# Crystals that contain indium and their effective hole mass, formation energy and effective electron mass

We calculated the effective hole mass, formation energy and effective electron mass of 15 crystals that contain indium with r2SCAN in GPAW. The results are collected in the table below. Only the mean atomic mass does not come from the calculations. It is computed from the formula.

```
crystal	mean atomic mass (u)	hole mass (mₑ)	formation energy (eV/atom)	electron mass (mₑ)
Zn2Al3InO8 (R-3m)	32.47	1.8	-2.5381	0.33
AlInO3 (Imma)	37.96	1.5	-2.4654	0.31
Sc5InN6 (C2/m)	35.30	0.4	-1.7920	0.31
Y2Sc2InN5 (C2/m)	45.26	0.6	-1.6056	0.37
Sc3Al2InN6 (Pmm2)	32.31	0.5	-1.4263	0.45
Y3AlInN5 (Cm)	47.86	0.6	-1.3240	0.43
YSc2In2N5 (Cmcm)	47.85	0.6	-1.1748	0.42
YScIn2N4 (Cm)	52.44	0.6	-0.9725	0.18
AlGa2InS6 (R3)	47.36	0.6	-0.8192	0.13
AlIn6As6P (Cm)	85.46	0.1	-0.4251	0.04
AlGa2In2SbAs4 (Cm)	81.75	0.1	-0.4052	0.05
In4As3P (Cm)	89.38	0.1	-0.3922	0.02
AlIn2SbP2 (Imm2)	73.39	0.2	-0.3550	0.10
Mg3Zn3In4N8 (C2)	46.69	0.2	-0.1361	0.06
In3BN4 (Pm)	51.41	0.2	-0.0352	0.09
```

When the crystals are compared by effective electron mass, those with a larger effective electron mass mostly also have a larger effective hole mass. Compare Sc3Al2InN6 and AlInO3. Sc3Al2InN6 has the larger effective electron mass, 0.45 mₑ against 0.31 mₑ. Its effective hole mass, however, is smaller: 0.5 mₑ against 1.5 mₑ. Of all crystals in the table, Sc3Al2InN6 has the largest effective electron mass and In4As3P the smallest. Averaged over the 3 crystals that contain arsenic, the effective electron mass is 0.04 mₑ. Averaged over the rest, it is 0.27 mₑ.